# Maximum gap near the Fermi level, maximum shift of a host atom and defect formation energy across point defects in crystals that contain indium

The table below covers 12 point defects in crystals that contain indium and gives the maximum gap near the Fermi level, maximum shift of a host atom and defect formation energy of each. PBEsol calculations in GPAW 26.7.0 supply every value.

```json
[
  {"crystal": "InAlN2", "crystal structure": "R-3m", "defect": "Al-on-In antisite, cell of 28 atoms", "max. gap near the Fermi level (eV)": 2.1, "max. shift of a host atom (Å)": 0.13, "defect formation energy (eV)": -2.60},
  {"crystal": "AlIn5P6", "crystal structure": "Cm", "defect": "Al-on-In antisite (site 3 of 5), cell of 24 atoms", "max. gap near the Fermi level (eV)": 1.0, "max. shift of a host atom (Å)": 0.14, "defect formation energy (eV)": -0.69},
  {"crystal": "Al2Ga3In2As7", "crystal structure": "Cm", "defect": "In-on-Al antisite (site 2 of 2), cell of 28 atoms", "max. gap near the Fermi level (eV)": 0.4, "max. shift of a host atom (Å)": 0.14, "defect formation energy (eV)": 0.50},
  {"crystal": "AlInP2", "crystal structure": "P-4m2", "defect": "In-on-Al antisite, cell of 32 atoms", "max. gap near the Fermi level (eV)": 1.5, "max. shift of a host atom (Å)": 0.14, "defect formation energy (eV)": 0.72},
  {"crystal": "Al2InAsP2", "crystal structure": "Imm2", "defect": "As-on-In antisite, cell of 30 atoms", "max. gap near the Fermi level (eV)": 0.4, "max. shift of a host atom (Å)": 0.07, "defect formation energy (eV)": 1.65},
  {"crystal": "InCuSeS", "crystal structure": "Pmm2", "defect": "Se vacancy, cell of 31 atoms", "max. gap near the Fermi level (eV)": 0.4, "max. shift of a host atom (Å)": 0.53, "defect formation energy (eV)": 1.77},
  {"crystal": "GaInSeS", "crystal structure": "–", "defect": "Ga vacancy, sheet, cell of 35 atoms", "max. gap near the Fermi level (eV)": 1.5, "max. shift of a host atom (Å)": 1.17, "defect formation energy (eV)": 2.43},
  {"crystal": "InCuSn2P4", "crystal structure": "I-4", "defect": "In vacancy, cell of 31 atoms", "max. gap near the Fermi level (eV)": 0.2, "max. shift of a host atom (Å)": 0.30, "defect formation energy (eV)": 3.05},
  {"crystal": "AlIn2As3", "crystal structure": "I-4m2", "defect": "In vacancy, cell of 29 atoms", "max. gap near the Fermi level (eV)": 0.3, "max. shift of a host atom (Å)": 0.50, "defect formation energy (eV)": 3.36},
  {"crystal": "ScAl2InO6", "crystal structure": "R3", "defect": "In-on-Al antisite (site 1 of 2), cell of 40 atoms", "max. gap near the Fermi level (eV)": 3.4, "max. shift of a host atom (Å)": 0.23, "defect formation energy (eV)": 4.08},
  {"crystal": "AlIn3P4", "crystal structure": "P-43m", "defect": "In vacancy, cell of 31 atoms", "max. gap near the Fermi level (eV)": 1.1, "max. shift of a host atom (Å)": 0.28, "defect formation energy (eV)": 4.38},
  {"crystal": "InN", "crystal structure": "zinc blende", "defect": "In interstitial, cell of 33 atoms", "max. gap near the Fermi level (eV)": 0.2, "max. shift of a host atom (Å)": 1.91, "defect formation energy (eV)": 6.04}
]
```

The defect formation energy and the maximum shift of a host atom tend to rise together: a higher defect formation energy usually comes with a larger maximum shift of a host atom. The In-on-Al antisite in ScAl2InO6 and the Se vacancy in InCuSeS run against this tendency: the In-on-Al antisite in ScAl2InO6 has the higher defect formation energy (4.08 eV against 1.77 eV), yet its maximum shift of a host atom is smaller (0.23 Å against 0.53 Å). The Al-on-In antisite in InAlN2 shows the lowest defect formation energy (-2.60 eV), while the In interstitial in InN shows the highest (6.04 eV).

Neutral defects only: the energies count atoms as exchanged with the pure elements.